For 8 crystals that contain hafnium, the density, elastic constant C33 and bulk modulus were computed with PET-OMat-S, using UPET. The results are given in the table.

| crystal | structure | density (g/cm³) | C33 (GPa) | bulk modulus (GPa) |
|---|---|---|---|---|
| HfNbN2 | P-6 | 10.2 | 541.67 | 253.7 |
| HfTi6N7 | I4/mmm | 6.7 | 518.13 | 268.3 |
| Hf2TiCrN4 | P-3m1 | 9.8 | 500.18 | 226.8 |
| Zr3Hf3N8 | R-3m | 8.1 | 336.17 | 200.0 |
| HfFe4W | P6_3mc | 12.5 | 258.90 | 144.9 |
| HfSnC2 | P3m1 | 8.2 | 216.64 | 136.7 |
| HfCdSeO2 | P4/mmm | 7.3 | 110.39 | 98.8 |
| HfGe5Pb4 | I-4 | 7.0 | 49.67 | 39.7 |

Crystals with a higher elastic constant C33 mostly have a higher bulk modulus as well, though this is a tendency and not a strict rule. Compare HfNbN2 with HfTi6N7. Although HfNbN2 has the higher elastic constant C33 (541.67 GPa versus 518.13 GPa), its bulk modulus of 253.7 GPa is lower than the 268.3 GPa of HfTi6N7. HfNbN2 has the highest elastic constant C33 in the table (541.67 GPa), and HfGe5Pb4 the lowest (49.67 GPa).